Maximum shift of a host atom and outward shift of the neighbours for a set of tin vacancies

Listed here are 12 tin vacancies with their maximum shift of a host atom and outward shift of the neighbours, calculated with PBE in VASP.

| crystal | crystal structure | defect | max. shift of a host atom (Å) | mean outward shift of neighbours (Å) |
|---|---|---|---|---|
| Nb3Sn | Pm-3n | Sn vacancy, cell of 31 atoms | 0.040 | -0.04 |
| Nb6SnPb | Pm-3 | Sn vacancy, cell of 31 atoms | 0.043 | -0.04 |
| Li5Sn2 | R-3m | Sn vacancy, cell of 27 atoms | 0.227 | 0.03 |
| Pt2SnTe6 | P-3m1 | Sn vacancy, cell of 35 atoms | 0.237 | -0.16 |
| SiGeSn2O8 | Immm | Sn vacancy, cell of 23 atoms | 0.147 | 0.09 |
| AuSn | NiAs type | Sn vacancy, cell of 31 atoms | 0.127 | 0.04 |
| Sn3N4 | P6_3/m | Sn vacancy, cell of 27 atoms | 0.627 | 0.12 |
| Si4Sn | Cm | Sn vacancy (site 1 of 2), cell of 29 atoms | 0.673 | -0.37 |
| Ge3Sn3N8 | P-6 | Sn vacancy, cell of 27 atoms | 0.362 | 0.02 |
| Au5Sn | R32 | Sn vacancy, cell of 23 atoms | 0.096 | -0.08 |
| NbSnS2 | P6_3/mmc | Sn vacancy, cell of 31 atoms | 0.032 | -0.03 |
| TiSn3S8 | R-3m | Sn vacancy, cell of 23 atoms | 0.893 | -0.15 |

No clear relation between the outward shift of the neighbours and the maximum shift of a host atom is apparent in these data. At 0.12 Å, the outward shift of the neighbours of the Sn vacancy in Sn3N4 is the largest in the set. The outward shift of the neighbours of the Sn vacancy in Si4Sn is the smallest, at -0.37 Å.